Volume per atom and elastic constant C11 of crystals of space group P3m1 from calculation

We calculated the volume per atom and elastic constant C11 of 16 crystals of space group P3m1 with PET-OMat-S in UPET. The results are collected in the table. The calculations leave open whether all of these crystals can be made. Some of them have only been proposed on paper.

| crystal | volume per atom (Å³) | C11 (GPa) |
|---|---|---|
| ZrTiTaN3 | 10.836 | 423.4 |
| AlGa2B3N6 | 8.626 | 379.8 |
| NiCuRh | 12.473 | 323.3 |
| Ti2VSiC4 | 12.118 | 278.1 |
| Co2RuMo3Si3 | 15.065 | 261.2 |
| MgZn3Cd2O6 | 13.825 | 150.5 |
| In2CoNi2 | 16.035 | 137.5 |
| HgSiPN | 17.691 | 134.1 |
| Mn3Au2PtSb3 | 21.711 | 118.1 |
| AlGa2SbP2 | 23.650 | 114.4 |
| Mg2HgAs2 | 22.356 | 81.8 |
| Ge3TeSeS | 24.449 | 78.5 |
| NaMgGa2Ge2 | 20.141 | 66.2 |
| InAgSn | 24.093 | 65.5 |
| Mg2Cd2HgTe5 | 35.738 | 51.8 |
| HgPbSeS | 33.682 | 43.3 |

In general, the elastic constant C11 is lower where the volume per atom is larger. AlGa2SbP2 does not follow this tendency: its volume per atom is larger than that of NaMgGa2Ge2 (23.650 Å³ compared with 20.141 Å³), yet its elastic constant C11 is higher (114.4 GPa compared with 66.2 GPa). Crystals that contain mercury, 4 in this table, reach a mean volume per atom of 27.367 Å³. The remaining crystals have a mean of 16.918 Å³. The largest volume per atom belongs to Mg2Cd2HgTe5 (35.738 Å³). The smallest belongs to AlGa2B3N6 (8.626 Å³).